We have now calculated the product of resistivity and mean free path, density of states near the Fermi level and electron–phonon coupling constant for 13 crystals that contain platinum, using PBEsol in the unnamed code, and the results are collected in the table.

| crystal | structure | resistivity × mean free path (×10⁻¹⁶ Ω m²) | DOS within 0.2 eV of the Fermi level (states/eV per atom) | electron–phonon coupling λ |
|---|---|---|---|---|
| SrPtAs | P6_3/mmc | 14.7 | 0.65 | 0.84 |
| Al3Ni2Pt | P4/mmm | 8.5 | 0.39 | 0.56 |
| Pt3Ir | P4/mmm | 4.5 | 1.62 | 0.53 |
| PtIr | R-3m | 4.2 | 1.31 | 0.45 |
| PdPt3 | Cmmm | 4.0 | 1.83 | 0.43 |
| AlAgPtRu | F-43m | 7.9 | 0.92 | 0.42 |
| PtSi2 | Pnnm | 17.0 | 0.33 | 0.39 |
| CuPtMo2 | Pmm2 | 11.8 | 0.59 | 0.38 |
| Pt3W | I4/mmm | 9.3 | 0.69 | 0.36 |
| Pt3Mo | I4/mmm | 8.8 | 0.77 | 0.32 |
| PtIrWMo | Pmm2 | 9.9 | 0.50 | 0.30 |
| PdPtGe | I-4m2 | 11.3 | 0.28 | 0.25 |
| CuPt | I4_1/amd | 12.2 | 0.80 | 0.19 |

Where the product of resistivity and mean free path is larger, the density of states near the Fermi level is usually lower. A case that breaks the pattern is CuPt next to Al3Ni2Pt. Its product of resistivity and mean free path is larger, 12.2 ×10⁻¹⁶ Ω m² compared with 8.5 ×10⁻¹⁶ Ω m², and still its density of states near the Fermi level is higher, 0.80 states/eV per atom compared with 0.39 states/eV per atom.

PdPtGe and SrPtAs break the tendency too, since SrPtAs reaches the larger product of resistivity and mean free path (14.7 ×10⁻¹⁶ Ω m² against 11.3 ×10⁻¹⁶ Ω m²) but ends up with the higher density of states near the Fermi level (0.65 states/eV per atom against 0.28 states/eV per atom). The density of states near the Fermi level ranges from 0.28 states/eV per atom for PdPtGe up to 1.83 states/eV per atom for PdPt3.